The following table summarizes the mean nearest-neighbour distance, density of states near the Fermi level, surface energy and work function of 10 films with (111) faces, as calculated with GPAW 26.7.0 at the r2SCAN level.

| crystal | crystal structure | film | mean nearest-neighbour distance (Å) | DOS within 0.2 eV of the Fermi level (states/eV per atom) | surface energy (J/m²) | work function (eV) |
|---|---|---|---|---|---|---|
| Sc(111) | fcc | 8.1 Å | 3.25 | 2.09 | 1.3 | 3.742 |
| Ba(111) | fcc | 7.1 Å | 4.40 | 2.07 | 0.3 | 2.275 |
| Zr(111) | fcc | 10.3 Å | 3.08 | 1.64 | 1.6 | 4.309 |
| Rh(111) | fcc | 8.9 Å | 2.67 | 1.50 | 2.2 | 5.094 |
| YIn3(111) | Cu3Au type | 5.3 Å | 3.03 | 0.70 | 0.8 | 3.545 |
| Ge(111) | Pm-3m | 9.2 Å | 2.59 | 0.67 | 0.9 | 4.441 |
| Al2Au(111) | antifluorite | 6.9 Å | 2.57 | 0.57 | 1.2 | 4.444 |
| CoSi2(111) | fluorite | 18.4 Å | 2.30 | 0.46 | 1.7 | 5.243 |
| Ga2Au(111) | antifluorite | 10.5 Å | 2.64 | 0.42 | 0.8 | 4.395 |
| Al(111) | fcc | 18.7 Å | 2.82 | 0.37 | 0.9 | 4.121 |

In most cases, the work function is smaller where the mean nearest-neighbour distance is larger. A deviation is observed for Rh(111) compared with Ge(111). Its mean nearest-neighbour distance is larger (2.67 Å against 2.59 Å), but its work function (5.094 eV) is larger than that of Ge(111) (4.441 eV). Among the crystals considered, Ba(111) has the largest mean nearest-neighbour distance, at 4.40 Å, while the smallest mean nearest-neighbour distance, 2.30 Å, is obtained for CoSi2(111).